# Crystals of space group Cm: density and band gap

For 14 crystals of space group Cm the calculated density and band gap are given below. The calculations used PBEsol and were run in the unnamed plane-wave code.

| crystal | density (g/cm³) | band gap (eV) |
|---|---|---|
| NbSb | 8.34 | 0.00 |
| Ge | 5.29 | 0.00 |
| Si7C | 2.52 | 0.00 |
| Si3Ge13 | 4.80 | 0.14 |
| SiGe3 | 4.64 | 0.16 |
| Si3Ge | 3.16 | 0.48 |
| SiC3 | 3.28 | 0.68 |
| Ga3InP4 | 4.35 | 1.12 |
| Mg3Zn5O8 | 4.64 | 1.53 |
| ScGa7N8 | 5.71 | 2.12 |
| BaTiO3 | 6.10 | 2.28 |
| AlGa3O6 | 5.34 | 2.73 |
| ScAl2N3 | 3.36 | 3.52 |
| RbBr | 3.91 | 3.98 |

The mean band gap is 0.29 eV for the 5 crystals that contain silicon and 1.92 eV for the rest. Sorting by band gap does not bring the densities into any recognisable order.